### Point defects in crystals that contain aluminium: maximum shift of a host atom, outward shift of the neighbours and gap between filled and empty levels

Table 1 lists the maximum shift of a host atom, outward shift of the neighbours and gap between filled and empty levels of 15 point defects in crystals that contain aluminium, calculated at the PBE level with VASP 6.6.1.

```
crystal	crystal structure	defect	max. shift of a host atom (Å)	mean outward shift of neighbours (Å)	gap between filled and empty levels (eV)
Al3NO3	R-3m	O vacancy, cell of 27 atoms	0.13	-0.032	2.222
Al4GaP5	R3m	Ga-on-Al antisite (site 3 of 4), cell of 30 atoms	0.01	0.006	1.597
Al4SbAsP2	Cm	As-on-P antisite (site 2 of 2), cell of 32 atoms	0.07	0.069	0.818
AlGa2AsP2	P3m1	As-on-Ga antisite (next to 3 As and 1 P), cell of 24 atoms	0.27	0.141	0.125
AlIn2As3	Imm2	In-on-Al antisite, cell of 30 atoms	0.16	0.151	0.091
AlSb	zinc blende	Al-on-Sb antisite, cell of 32 atoms	0.10	-0.105	0.000
Li2VAlO4	P2/m	V vacancy, cell of 31 atoms	0.19	0.139	0.000
Sc3AlN4	Pm-3m	N vacancy (next to 6 Sc), cell of 31 atoms	0.06	0.059	0.000
Sc2AlInN4	Pmmm	In vacancy, cell of 31 atoms	0.18	0.104	0.000
Al2SbAs	P3m1	Sb vacancy, cell of 35 atoms	0.89	-0.173	0.000
Al4InAs2P3	Cm	P vacancy (site 2 of 3), cell of 29 atoms	0.53	-0.146	0.000
Sc2AlN3	I4/mmm	N vacancy (next to 4 Al and 2 Sc), cell of 29 atoms	0.27	0.106	0.000
AlGa2As2P	P3m1	Ga-on-As antisite (next to 4 Ga), cell of 24 atoms	0.06	0.021	0.000
AlIn5P6	Pm	In-on-P antisite (site 6 of 6), cell of 24 atoms	0.32	0.186	0.000
Al8AsP7	Pmm2	Al vacancy (site 5 of 6), cell of 31 atoms	0.86	0.395	0.000
```

Within this set, the maximum shift of a host atom shows no evident dependence on the outward shift of the neighbours. The 3 crystals that contain antimony have a mean outward shift of the neighbours of −0.070 Å, compared with 0.094 Å for the rest.